Crystals of three elements: volume per atom, elastic constant C13 and minimum direct gap

The table collects LDA results from Quantum ESPRESSO 7.5 for the volume per atom, elastic constant C13 and minimum direct gap of 8 crystals of three elements.

\begin{tabular}{lrrrr}
\hline
crystal & structure & volume per atom (Å³) & C13 (GPa) & minimum direct gap (eV) \\
\hline
CdPb2S3 & P-3m1 & 22.786 & 59 & 0.6 \\
ScAlN2 & P4/mmm & 9.689 & 137 & 0.5 \\
B6Sb5P & P3m1 & 16.448 & 41 & 0.7 \\
Ba2AsCl & R-3m & 33.691 & 25 & 0.8 \\
TiSi4C5 & R3m & 10.598 & 83 & 1.5 \\
Al2SbAs & R3m & 25.319 & 35 & 0.5 \\
Al4Sb3As & P3m1 & 26.853 & 31 & 0.3 \\
ZrCdO3 & R-3 & 12.731 & 109 & 3.5 \\
\hline
\end{tabular}

- ScAlN2 has the highest elastic constant C13 in the table (137 GPa), and Ba2AsCl has the lowest elastic constant C13 (25 GPa).
- The volume per atom and the elastic constant C13 run in opposite directions, with a larger volume per atom generally going with a lower elastic constant C13.
- CdPb2S3 departs from this trend: its volume per atom is larger than that of B6Sb5P (22.786 Å³ against 16.448 Å³), yet its elastic constant C13 is higher (59 GPa against 41 GPa).
- Separating the 3 crystals that contain arsenic from the rest gives mean values of elastic constant C13 of 30 GPa and 86 GPa, respectively.